# Calculated band gap, lattice parameter c, density and volume per atom of crystals of space group I-4 that contain sulfur

The following table contains calculated band gap, lattice parameter c, density and volume per atom for 9 crystals of space group I-4 that contain sulfur. All calculations used r2SCAN+SOC and were run in the unnamed plane-wave code.

| crystal | band gap (eV) | c (Å) | density (g/cm³) | volume per atom (Å³) |
|---|---|---|---|---|
| NaGaSnS4 | 2.896 | 9.15 | 3.095 | 26.035 |
| In2AgAuS4 | 0.160 | 11.41 | 5.663 | 24.291 |
| GaAgSnS4 | 1.861 | 10.20 | 4.151 | 24.262 |
| GaAuSnS4 | 1.154 | 10.43 | 5.160 | 23.611 |
| LiGaSnS4 | 2.747 | 10.18 | 3.275 | 23.442 |
| ZnAg2SnS4 | 0.949 | 10.86 | 4.773 | 22.963 |
| In2CuAgS4 | 0.429 | 11.35 | 4.815 | 22.815 |
| ZnCuAgSnS4 | 0.521 | 11.04 | 4.712 | 21.308 |
| Cu2ZnSnS4 | 0.468 | 10.82 | 4.602 | 19.818 |

Across the table, the density is highest for In2AgAuS4 (5.663 g/cm³) and lowest for NaGaSnS4 (3.095 g/cm³). On the whole, the lattice parameter c tends to be larger where the density is higher. GaAuSnS4 and ZnCuAgSnS4 depart from this trend: GaAuSnS4 has the higher density (5.160 g/cm³ against 4.712 g/cm³), yet its lattice parameter c is smaller (10.43 Å against 11.04 Å). The 4 crystals that contain gallium have a mean density of 3.920 g/cm³, compared with 4.913 g/cm³ for the remainder.

No conclusion about the synthesis of these crystals can be drawn from calculations of this type, and some of the structures exist only on paper.